### Table of band gaps for crystals of space group Cm that contain sulfur

We calculated the band gaps of 12 crystals of space group Cm that contain sulfur with optB88-vdW, using CP2K 2026.2. The table collects the results. The geometries come from an earlier relaxation with r2SCAN+D3(BJ), not from the method used for the values. Unlike the other columns, the mean atomic mass is taken from the formula alone.

| crystal | mean atomic mass (u) | band gap (eV) |
|---|---|---|
| TaWTe2S2 | 114.02 | 0.00 |
| ReWMo2S8 | 68.20 | 0.00 |
| ReWMoS6 | 73.15 | 0.00 |
| ZrHf2TeSe4S | 102.64 | 0.16 |
| ZrHf2Se4S2 | 92.02 | 0.68 |
| W2TeSe2S | 114.21 | 0.83 |
| W4TeSe6S | 114.07 | 0.85 |
| W2Mo2Se5S3 | 87.55 | 0.86 |
| W2Mo3Se7S3 | 86.97 | 0.90 |
| W2Mo2Se3S5 | 79.73 | 0.93 |
| W2MoS6 | 72.89 | 0.96 |
| W3Se2S4 | 93.08 | 0.99 |

No clear link between the band gap and the mean atomic mass shows up in these rows. Of the crystals here, 8 contain selenium. The band gap averages 0.78 eV among them and 0.24 eV among the rest. W4TeSe6S (band gap 0.85 eV) and W2Mo2Se5S3 (band gap 0.86 eV) are nearly level in band gap. In mean atomic mass they differ clearly, 114.07 u against 87.55 u.